### A table of minimum direct gap, mean nearest-neighbour distance and layer spacing for sheets that contain molybdenum

We calculated the minimum direct gap, mean nearest-neighbour distance and layer spacing of 8 sheets that contain molybdenum with vdW-DF-C09, using SIESTA, and collected the results in the table below.

\begin{tabular}{lrrrr}
\hline
crystal & form & minimum direct gap (eV) & mean nearest-neighbour distance (Å) & layer spacing (Å) \\
\hline
MoTe2 & 2 layers & 1.1 & 2.740 & 6.980 \\
Mo2Te3Se & 2 layers & 0.9 & 2.648 & 6.896 \\
MoSe2 & 5 layers & 1.5 & 2.547 & 6.469 \\
MoSeS & parallel, S over a hollow & 1.1 & 2.458 & 6.259 \\
MoSnO5 & 2 layers & 2.4 & 1.886 & 6.839 \\
ZnMoO4 & 2 layers & 2.7 & 1.847 & 6.047 \\
WMoO6 & 2 layers & 1.5 & 1.790 & 6.890 \\
MoO3 & 2 layers & 2.4 & 1.779 & 6.921 \\
\hline
\end{tabular}

The mean nearest-neighbour distance mostly goes down as the minimum direct gap goes up. Compare MoSnO5 and WMoO6. The minimum direct gap is 2.4 eV for MoSnO5 and 1.5 eV for WMoO6, so MoSnO5 has the larger minimum direct gap. Still, its mean nearest-neighbour distance of 1.886 Å is larger than the 1.790 Å of WMoO6.